Data for crystals of space group P-3m1 that contain oxygen: formation energy and band gap

For 11 crystals of space group P-3m1 that contain oxygen, the formation energy and band gap were calculated with PBEsol, using Quantum ESPRESSO. The values are given in the table below. The values of the mean atomic mass follow directly from the chemical formula and are not calculated results.

| crystal | mean atomic mass (u) | formation energy (eV/atom) | band gap (eV) |
|---|---|---|---|
| Sr3Hf2PbO9 | 64.74 | −2.86 | 3.2 |
| Nb2GeO6 | 39.38 | −2.21 | 1.4 |
| Mg4CdCoO6 | 30.38 | −2.10 | 0.0 |
| ScIn3O6 | 48.54 | −2.06 | 1.2 |
| MnAlIn2O6 | 40.76 | −2.02 | 0.0 |
| Mg3SeO2 | 30.65 | −1.96 | 0.0 |
| Li2NbO2 | 27.76 | −1.81 | 0.0 |
| Ag2W3O9 | 65.09 | −1.70 | 0.0 |
| Li2FeO2 | 20.34 | −1.48 | 0.0 |
| ZnCu2SiO4 | 35.57 | −1.05 | 0.0 |
| Hf4Al2CO | 99.49 | −1.05 | 0.0 |

A higher formation energy tends to go with a smaller band gap in this table. This does not hold for ScIn3O6 and Mg4CdCoO6. The formation energy of ScIn3O6 is higher (−2.06 eV/atom against −2.10 eV/atom), but its band gap is larger (1.2 eV against 0.0 eV).